## The volume per atom, lattice parameter c and band gap of crystals of space group I2_12_12_1 that contain oxygen

This section collects the volume per atom, lattice parameter c and band gap of 6 crystals of space group I2_12_12_1 that contain oxygen. Every value was obtained from r2SCAN calculations carried out in VASP 6.6.1.

```
crystal   volume per atom (Å³)   c (Å)  band gap (eV)
LaGeNO2                 11.622   7.678           0.43
InCuSiO4                12.257   7.724           0.00
LaTiNO2                 12.307   7.784           1.62
LaHfNO2                 13.798   8.074           2.87
Hf3SnO8                 13.822  11.230           4.53
LaZrNO2                 14.172   8.179           2.66
```

In these crystals, a larger volume per atom generally goes along with a larger lattice parameter c. Comparing LaZrNO2 with Hf3SnO8 shows a departure from the tendency: LaZrNO2 has the larger volume per atom (14.172 Å³ versus 13.822 Å³) but the smaller lattice parameter c (8.179 Å versus 11.230 Å). The volume per atom is nearly identical for LaHfNO2 and Hf3SnO8, at 13.798 Å³ and 13.822 Å³, but their lattice parameter c differs markedly, being 8.074 Å and 11.230 Å respectively.